**Calculated mean nearest-neighbour distance, maximum zone-centre phonon frequency without LO shift and density of crystals that contain niobium**

Here is what I got for 15 crystals that contain niobium. The table lists their mean nearest-neighbour distance, maximum zone-centre phonon frequency without LO shift and density, all calculated with MACE-MPA-0 in MACE 0.3.16. I should add that a calculation like this does not show whether all of these crystals can be made, and some exist only on paper.

```
crystal      structure  mean nearest-neighbour distance (Å)  max. phonon at Γ, no LO shift (cm⁻¹)  density (g/cm³)
ScNbB2          Pmn2_1                                 2.14                                   601            5.487
Ca2ScNbO6       P4/mmm                                 2.13                                   800            3.925
K3TaNb2O9         P4mm                                 2.12                                   832            5.153
NbCuS3            C2/m                                 2.26                                   411            4.103
NbCo         CsCl type                                 2.67                                   128            8.617
NbCrMo2N4         P2/m                                 2.13                                   618            8.272
Nb2W5             C2/m                                 2.77                                   261           15.788
NbW          CsCl type                                 2.81                                   212           13.474
NbAg2OsO6          R-3                                 2.06                                   786            8.128
Zr2NbSnO8         Amm2                                 2.06                                   654            6.115
TaNb              Cmmm                                 2.84                                   148           12.412
Zr2NbW3N6         P3m1                                 2.21                                   521           11.233
CsCa2Nb3O10     P4/mmm                                 2.10                                   879            4.419
HfTiNbN3          Imm2                                 2.18                                   525            9.242
NbSi5C6           P3m1                                 1.92                                   854            3.760
```

The mean nearest-neighbour distance ranges from 1.92 Å for NbSi5C6 up to 2.84 Å for TaNb. The mean nearest-neighbour distance and the maximum zone-centre phonon frequency without LO shift run against each other fairly well: a larger mean nearest-neighbour distance mostly means a lower maximum zone-centre phonon frequency without LO shift, with some exceptions. I'd point to K3TaNb2O9 and Zr2NbSnO8 as one exception. The mean nearest-neighbour distance is 2.12 Å for K3TaNb2O9 and 2.06 Å for Zr2NbSnO8, while the maximum zone-centre phonon frequency without LO shift is 832 cm⁻¹ for K3TaNb2O9 and 654 cm⁻¹ for Zr2NbSnO8, so the maximum zone-centre phonon frequency without LO shift of K3TaNb2O9 is higher despite its larger mean nearest-neighbour distance.